Band gaps of crystals of two elements

For 14 crystals of two elements, the band gaps were calculated with PBEsol+SOC using the unnamed plane-wave code. The values are given below. The mean atomic mass in the table is not a result of the calculations but follows directly from the formula.

```
crystal,structure,mean atomic mass (u),band gap (eV)
Li2Se,antifluorite,31,2.71
Li2Te,antifluorite,47,2.07
LiI,rock salt,67,3.77
Rb2S,antifluorite,68,2.02
CdS,zinc blende,72,0.99
GaAs,zinc blende,72,0.33
GaAs,wurtzite,72,0.29
AlSb,zinc blende,74,0.91
NiSb,NiAs type,90,0.00
GaSb,zinc blende,96,0.00
InSe,R3m,97,0.32
YTe,rock salt,108,0.00
Bi2Se3,R-3m,131,0.31
In2Pt,antifluorite,142,0.00
```

A higher mean atomic mass mostly goes together with a smaller band gap in this table. An exception is found for Bi2Se3 and NiSb: Bi2Se3 has the higher mean atomic mass of the two (131 u against 90 u), yet its band gap is larger (0.31 eV against 0.00 eV). The same is seen when AlSb is compared with GaAs (wurtzite). Although the mean atomic mass of AlSb is higher (74 u vs. 72 u), the band gap of AlSb is larger, at 0.91 eV compared with 0.29 eV for GaAs (wurtzite). Similar mean atomic mass does not mean similar band gap here: LiI and Rb2S are at 67 u and 68 u in mean atomic mass, but at 3.77 eV and 2.02 eV in band gap. The mean band gap is 2.85 eV for the 3 crystals that contain lithium and 0.47 eV for all others in the table.